Below are the substitution energy, maximum gap near the Fermi level and distance to the site's neighbours of 8 iodine-doped crystals. None of these numbers are measured. They come from r2SCAN calculations done in the unnamed plane-wave code.

```
crystal,crystal structure,defect,substitution energy (eV),max. gap near the Fermi level (eV),mean distance to neighbours (Å)
Cu3PSe4,Pmn2_1,"I-doped, cell of 32 atoms",0.849,0.27,2.7045
SrGa2Te2Se2,Cccm,"I-doped, cell of 28 atoms",1.106,1.22,2.8376
MgSe,wurtzite,"I-doped, cell of 72 atoms",2.726,3.28,2.9471
Mg2ZnCdSe4,I-42m,"I-doped, cell of 32 atoms",1.961,2.13,2.9472
GeSb2Te4,R3m,"I-doped, cell of 28 atoms",0.301,0.30,3.2263
Bi3SbTe3Se3,–,"I-doped, sheet, cell of 20 atoms",0.434,0.90,3.2661
Sc2SeO2,I4/mmm,"I-doped, cell of 25 atoms",1.337,1.57,3.3952
YBi2BrO4,P4/mmm,"I-doped, cell of 32 atoms",0.668,1.82,3.7267
```

The substitution energy is highest for I-doped MgSe, with 2.726 eV, and lowest for I-doped GeSb2Te4, with 0.301 eV. The maximum gap near the Fermi level and the substitution energy broadly move together here. A larger maximum gap near the Fermi level usually means a higher substitution energy, though not in every case. An example that does not fit is I-doped Bi3SbTe3Se3 against I-doped Cu3PSe4: 0.90 eV against 0.27 eV in maximum gap near the Fermi level, but 0.434 eV against 0.849 eV in substitution energy, so the substitution energy of I-doped Bi3SbTe3Se3 is lower. The energies given are for neutral defects, taking the pure elements as the source and sink of atoms.